Calculations with Quantum ESPRESSO at the vdW-DF3-opt2 level supply the mean nearest-neighbour distance, band gap and density of the 11 crystals that contain sulfur assembled in the table.

```
crystal            mean nearest-neighbour distance (Å)  band gap (eV)  density (g/cm³)
BeAg2SnS4 (I-42m)                               2.2667           0.22              4.7
Cd2SeS (I-42d)                                  2.5791           0.57              5.1
Al2GaAg3S6 (P31m)                               2.4168           1.26              4.8
SO2 (Aea2)                                      1.4569           2.46              2.1
Nb2PdSe2S4 (C2/m)                               2.4384           0.00              5.3
AlWS4 (Cmmm)                                    2.3586           0.00              5.0
SnS2 (P4_2/nmc)                                 2.4401           0.70              4.0
Cu2HgSnS4 (I-42m)                               2.3568           0.00              5.6
ZrSeS (P1)                                      2.6028           0.41              4.7
BeAg2GeS4 (I-42m)                               2.2456           0.58              4.5
BeAg2PbS4 (I-42m)                               2.2697           0.00              5.4
```

On the whole, the band gap and the density move in opposite directions: where the band gap is larger, the density is usually lower. One departure from the trend concerns Cd2SeS and BeAg2SnS4. Although the band gap of Cd2SeS is larger, at 0.57 eV compared with 0.22 eV, its density is higher, 5.1 g/cm³ against 4.7 g/cm³. The band gap drops at each step through BeAg2GeS4 0.58 eV, BeAg2SnS4 0.22 eV, BeAg2PbS4 0.00 eV, a series in which only one element moves down its group.